## Calculated values: formation energy, volume per atom, effective electron mass and density of crystals of space group Cmcm that contain sulfur

All values in the table were calculated with PBEsol in Quantum ESPRESSO and give the formation energy, volume per atom, effective electron mass and density of 6 crystals of space group Cmcm that contain sulfur.

| crystal | formation energy (eV/atom) | volume per atom (Å³) | electron mass (mₑ) | density (g/cm³) |
|---|---|---|---|---|
| AgAuS | 0.058 | 19.8 | 0.1 | 9.43 |
| CsCuS2 | -0.614 | 33.7 | 0.9 | 3.21 |
| MnSO4 | -1.504 | 12.0 | 1.7 | 3.47 |
| SrZnSO | -1.847 | 17.1 | 0.2 | 4.88 |
| Li2SO4 | -1.960 | 9.7 | 0.7 | 2.69 |
| CaSO4 | -2.329 | 12.6 | 0.5 | 2.98 |

Of all entries, AgAuS has the highest formation energy and CaSO4 the lowest formation energy, with 0.058 eV/atom and -2.329 eV/atom. As a tendency, a higher density is found together with a higher formation energy. Against this tendency, CsCuS2 has a higher formation energy than SrZnSO (-0.614 eV/atom and -1.847 eV/atom) and still a lower density (3.21 g/cm³ and 4.88 g/cm³).